## Crystals of four elements: volume per atom and band gap

This table contains calculated values of volume per atom and band gap for 10 crystals of four elements. All calculations were done in VASP 6.6.1 using r2SCAN.

```
crystal,volume per atom (Å³),band gap (eV)
Si2Ge2SnPb (Cm),26.3,0.00
ZrSi2GeO8 (P3m1),20.9,4.78
TaBi2SbO8 (Pmmm),14.2,1.27
Y2ScAlN4 (Cmmm),12.7,0.83
NiPtSiGe (Pm),14.2,0.00
Cd6TeSeS4 (P3m1),27.5,0.30
ZrTi2TaSi8 (Amm2),15.0,0.00
TiRu2WO8 (P2/m),10.8,0.00
Cu2ZnSnS4 (I-4),19.8,0.51
Co2PtRuSi8 (Pmmm),13.8,0.00
```

Cd6TeSeS4 has the largest volume per atom (27.5 Å³) and TiRu2WO8 the smallest (10.8 Å³). The values show no clear connection between band gap and volume per atom.